We report calculated mean nearest-neighbour distance, formation energy and density for 14 crystals of space group Cm that contain sulfur. Calculations used PET-OMAD-S in UPET.

| crystal | mean nearest-neighbour distance (Å) | formation energy (eV/atom) | density (g/cm³) |
|---|---|---|---|
| Cu2SnS3 | 2.29 | -0.31 | 4.838 |
| Al3GaTe2S4 | 2.34 | -0.78 | 3.553 |
| AlGaSeS2 | 2.34 | -0.77 | 4.031 |
| Mg3ZnS4 | 2.38 | -1.26 | 2.550 |
| Sb4AsPS4 | 2.46 | -0.18 | 5.239 |
| ZnCd2Te2S | 2.50 | -0.47 | 5.579 |
| Mg6Se5S | 2.53 | -1.25 | 3.106 |
| Cd4SeS3 | 2.54 | -0.61 | 5.072 |
| Hg2SeS | 2.57 | -0.19 | 7.871 |
| Al4Te2SeS | 2.58 | -0.33 | 4.111 |
| Ga4Te2SeS | 2.59 | -0.31 | 5.589 |
| Ge5Te3S2 | 2.63 | -0.15 | 5.677 |
| Cd6Te3Se2S | 2.65 | -0.46 | 5.668 |
| In4Te2SeS | 2.82 | -0.33 | 6.079 |

- In most cases the density is higher where the mean nearest-neighbour distance is larger.
- Mg6Se5S deviates from this trend: its mean nearest-neighbour distance (2.53 Å) exceeds that of Cu2SnS3 (2.29 Å), yet its density (3.106 g/cm³) is lower than that of Cu2SnS3 (4.838 g/cm³).
- Al4Te2SeS and ZnCd2Te2S also depart from the trend. Al4Te2SeS has the larger mean nearest-neighbour distance (2.58 Å against 2.50 Å), but its density is lower than that of ZnCd2Te2S (4.111 g/cm³ against 5.579 g/cm³).
- Despite similar mean nearest-neighbour distance (2.57 Å for Hg2SeS, 2.58 Å for Al4Te2SeS), the density differs markedly: 7.871 g/cm³ against 4.111 g/cm³.